We calculated the substitution energy and distance to the site's neighbours of 9 point defects in crystals that contain lanthanum with r2SCAN in VASP 6.6.1, and the table collects the results.

```
crystal,crystal structure,defect,substitution energy (eV),mean distance to neighbours (Å)
LaC2,I4/mmm,"S-doped, cell of 24 atoms",-0.7,1.7156
La2O3,Ia-3,"Y-doped, cell of 40 atoms",-0.3,2.3254
LaIrSi3,I4mm,"Pt-doped, cell of 25 atoms",0.1,2.4361
LaAl3Au,I4mm,"Pd-doped, cell of 25 atoms",-0.1,2.4854
LaRhGe3,I4mm,"Ga-doped, cell of 25 atoms",-0.1,2.6045
NaLaTi2O6,I-42m,"Ca-doped, cell of 40 atoms",-2.3,2.6992
Cs2NaLaCl6,Fm-3m,"K-doped, cell of 40 atoms",0.2,2.8480
LaVGe3,P6_3/mmc,"K-doped, cell of 30 atoms",2.6,3.1652
LaPd2Sb2,P4/nmm,"Hf-doped, cell of 30 atoms",3.6,3.6196
```

The distance to the site's neighbours and the substitution energy tend to rise together: a larger distance to the site's neighbours usually means a higher substitution energy. The tendency does not hold for Ca-doped NaLaTi2O6 and Pt-doped LaIrSi3. Although Ca-doped NaLaTi2O6 has the larger distance to the site's neighbours, 2.6992 Å compared with 2.4361 Å, its substitution energy of -2.3 eV is lower than the 0.1 eV of Pt-doped LaIrSi3. The largest distance to the site's neighbours belongs to Hf-doped LaPd2Sb2, at 3.6196 Å. The smallest belongs to S-doped LaC2, at 1.7156 Å.